Below are the electron affinity and band gap of 8 films that contain zinc. All values were calculated with vdW-DF-cx using SIESTA 5.4.2. The crystal structures had been relaxed with PBEsol before these calculations.

| crystal | crystal structure | film | electron affinity (eV) | band gap (eV) |
|---|---|---|---|---|
| MgZn2CdS4(11-20) | R3m | 5.9 Å | 3.2 | 2.7 |
| MgZn3O4(010) | Cm | 4.9 Å | 3.7 | 2.1 |
| Zn4CdSe5(100) | I-4m2 | 6.1 Å | 3.5 | 2.0 |
| ZnGeN2(010) | Pna2_1 | 12.8 Å | 4.2 | 1.7 |
| MgZnSe2(10-10) | P6_3mc | 3.5 Å | 3.1 | 2.9 |
| MgZnO2(010) | C2/m | 6.0 Å | 3.5 | 1.2 |
| NaZnAs(100) | P4/nmm | 4.1 Å | 2.5 | 0.7 |
| Zn3Hg2SeS4(010) | Imm2 | 7.9 Å | 4.2 | 1.2 |

For this set of crystals, band gap and electron affinity vary without any clear connection.